**Calculated change in volume per atom and distance to the site's neighbours of point defects in crystals that contain lanthanum**

This table reports calculated change in volume per atom and distance to the site's neighbours for 8 point defects in crystals that contain lanthanum. All values come from PBEsol calculations performed in the unnamed code.

```
crystal     crystal structure                                       defect  change in volume (%)  mean distance to neighbours (Å)
La2AgAuSb4              P-4m2                   In-doped, cell of 32 atoms                  0.52                           3.1914
LaRu3Si2               P6/mmm                   Ba-doped, cell of 54 atoms                  0.82                           3.4096
KLaRuO4                  I4mm  5% N, +3% biaxial strain in the (001) plane                  0.17                           1.7338
LaRh3B                  Pm-3m                    N-doped, cell of 40 atoms                 -0.21                           2.0745
LaCO                     C2/m                   Gd-doped, cell of 24 atoms                 -1.86                           2.3163
LaBi2IO4               P4/mmm                   Sn-doped, cell of 32 atoms                 -0.82                           2.1547
La3Au3Bi4               I-43d                   Cd-doped, cell of 40 atoms                  0.66                           3.0818
LaAlO3                   R-3c                                      12.5% P                  2.82                           2.0154
```

The largest change in volume per atom in the table belongs to LaAlO3 with 12.5% P, with 2.82 %. At the other end of the range lies Gd-doped LaCO, with -1.86 %. For the crystals listed, change in volume per atom and distance to the site's neighbours appear to be unrelated, at least in any clear way.